The 8 crystals of space group P-42m in the following table were each treated with vdW-DF-cx in SIESTA, and the table shows the calculated band gap and mean nearest-neighbour distance.

```
crystal      band gap (eV)  mean nearest-neighbour distance (Å)
Al2GaInN4            1.960                                1.955
Al4AsPN2             0.000                                2.090
Ga4AsPN2             0.000                                2.144
In4AsPN2             0.000                                2.337
LiTaCu2S4            1.867                                2.346
LiTaCu2Se4           1.476                                2.474
LiTaCu2Te4           0.923                                2.631
Mg3Sb2As2P2          0.000                                2.694
```

No clear trend links the band gap to the mean nearest-neighbour distance in these results. Of the crystals in the table, 4 contain phosphorus. Their mean band gap is 0.000 eV, whereas that of the rest is 1.556 eV.